Summary of computed density of states near the Fermi level and net spin moment per atom for sheets that contain iron

We calculated the density of states near the Fermi level and net spin moment per atom of 13 sheets that contain iron with LDA as implemented in GPAW 26.7.0, and the values are collected in the table. Before the properties were calculated, each structure had been relaxed at the rev-vdW-DF2 level.

```
crystal,form,DOS within 0.2 eV of the Fermi level (states/eV per atom),net moment per atom (μB)
Fe2AsCl,4 layers,0.522,1.15
Fe2AsI,single layer,0.583,1.21
FeCuCl4,single layer,0.599,0.83
Ga2FeS4,single layer,0.667,0.53
FeTe,4 layers,0.849,0.97
MnFeP2S6,2 layers,0.873,0.79
VFe2Se4,single layer,0.875,0.82
FeCl2,4 layers,0.938,1.33
FeCuI4,2 layers,1.020,0.76
FeClO,single layer,1.211,1.24
FeBr2,"parallel, Br over a deeper Br",1.254,1.33
FeI2,single layer,1.262,1.33
VFeBr6,2 layers,1.492,0.75
```

Within this table, the net spin moment per atom could not be predicted from the density of states near the Fermi level.